### A table of lattice parameter a and formation energy for crystals of space group R3m that contain carbon

We calculated the lattice parameter a and formation energy of 7 crystals of space group R3m that contain carbon with PET-MAD-S 1.6+D3(BJ), using UPET, and collected the results in the table. Unlike the other columns, the mean atomic mass comes from the chemical formula, not from the calculations.

| crystal | a (Å) | mean atomic mass (u) | formation energy (eV/atom) |
|---|---|---|---|
| SiPbC2 | 3.382 | 64.8 | 0.824 |
| ZrSiC2 | 3.311 | 35.8 | -0.048 |
| VAlC2 | 3.242 | 25.5 | 0.064 |
| GeSiC2 | 3.147 | 31.2 | -0.010 |
| Si6SnC7 | 3.145 | 26.5 | -0.118 |
| TiSi4C5 | 3.110 | 22.0 | -0.303 |
| SiC | 3.070 | 20.0 | -0.364 |

Among these crystals, SiC has the lowest formation energy (-0.364 eV/atom) and SiPbC2 the highest (0.824 eV/atom). As a rule, the larger the lattice parameter a, the higher the formation energy, though not without exceptions. One pair that goes against it is ZrSiC2 (lattice parameter a 3.311 Å, formation energy -0.048 eV/atom) and VAlC2 (lattice parameter a 3.242 Å, formation energy 0.064 eV/atom). ZrSiC2 has the larger lattice parameter a, yet its formation energy is lower.